A table of films that contain nitrogen and their minimum direct gap and ionisation energy

Here are 8 films that contain nitrogen with their minimum direct gap and ionisation energy. None of these numbers were measured. They come from PBE calculations run in GPAW 26.7.0. These calculations start from structures that were already relaxed with LDA.

| crystal | crystal structure | film | minimum direct gap (eV) | ionisation energy (eV) |
|---|---|---|---|---|
| BN(11-20) | wurtzite | 5.1 Å | 3.937 | 6.384 |
| Si2N2O(010) | Cmc2_1 | 8.2 Å | 3.287 | 6.263 |
| Si15P2N18(0001) | – | 7 Å, P at the surface | 1.725 | 5.796 |
| AlN(10-10) | wurtzite | 8.0 Å | 2.691 | 5.585 |
| Al2Ga2In2As5N(11-20) | – | 8 Å, N at the surface | 1.020 | 4.974 |
| Ga3As2N(10-10) | – | 10 Å, N at the surface | 0.232 | 4.718 |
| Al4As3N(10-10) | – | 14 Å, N at the surface | 1.030 | 4.716 |
| ScAlN2(110) | P4/mmm | 6.4 Å | 1.343 | 3.493 |

The ionisation energy ranges from 3.493 eV for ScAlN2(110) up to 6.384 eV for BN(11-20). There is a clear trend. A higher ionisation energy tends to come with a larger minimum direct gap. A few crystals may break it. Not every crystal fits. Al2Ga2In2As5N(11-20) has a higher ionisation energy than ScAlN2(110), 4.974 eV against 3.493 eV. Yet its minimum direct gap is smaller, 1.020 eV against 1.343 eV. Group the crystals by whether they contain aluminium. The 4 that do have a mean ionisation energy of 4.692 eV. The others have 5.790 eV.